Calculated band gap and mean nearest-neighbour distance for crystals that contain phosphorus

Below are 7 crystals that contain phosphorus. We calculated their band gap and mean nearest-neighbour distance with r2SCAN+SOC, using the unnamed code.

| crystal | structure | band gap (eV) | mean nearest-neighbour distance (Å) |
|---|---|---|---|
| B2PN | P3m1 | 0.62 | 1.6963 |
| Cd2SiGeAs2P2 | C2 | 1.16 | 2.3778 |
| Ag3P | R-3m | 1.12 | 2.3934 |
| Ga3Sb2P | Imm2 | 0.42 | 2.4644 |
| YRu2P2 | I4/mmm | 0.00 | 2.4902 |
| Ta2V2Si4As3P | I4mm | 0.00 | 2.5445 |
| InP | rock salt | 0.00 | 2.7459 |

Compare the mean nearest-neighbour distance and band gap columns. Mostly, where the mean nearest-neighbour distance is larger, the band gap is smaller. Take Cd2SiGeAs2P2 and B2PN. The mean nearest-neighbour distance of Cd2SiGeAs2P2 is larger (2.3778 Å vs. 1.6963 Å), but its band gap is larger (1.16 eV vs. 0.62 eV). This goes against the trend.